We calculated the formation energies of 9 crystals of four elements with PBEsol in Quantum ESPRESSO 7.5. The results are collected in the table. The mean atomic mass is derived from the composition and does not depend on the calculations.

\begin{tabular}{lrr}
\hline
crystal & formation energy (eV/atom) & mean atomic mass (u) \\
\hline
Nb4V2C3N3 (P3m1) & -0.87 & 46 \\
Al3B2Sb3As2 (R3m) & 0.18 & 62 \\
NbV2CN2 (Amm2) & -0.83 & 39 \\
Zr2SiSnO8 (Pmmm) & -2.70 & 38 \\
SrCaTi2O6 (Imm2) & -3.26 & 32 \\
CuAgAs2S2 (Pmn2\_1) & -0.11 & 64 \\
Li2La2Si2Ge (Cmc2\_1) & -0.67 & 60 \\
Zr2NbGeO8 (Pmm2) & -2.73 & 40 \\
Ga3In5Sb5P3 (Pm) & -0.09 & 93 \\
\hline
\end{tabular}

- In general, the mean atomic mass is higher where the formation energy is higher.
- Al3B2Sb3As2 and CuAgAs2S2 run against this tendency. The formation energy is 0.18 eV/atom for Al3B2Sb3As2 and -0.11 eV/atom for CuAgAs2S2, but the mean atomic mass of Al3B2Sb3As2, 62 u, is lower than that of CuAgAs2S2, 64 u.
- Averaged over the 3 crystals that contain oxygen, the formation energy is -2.90 eV/atom, compared with -0.40 eV/atom for the rest.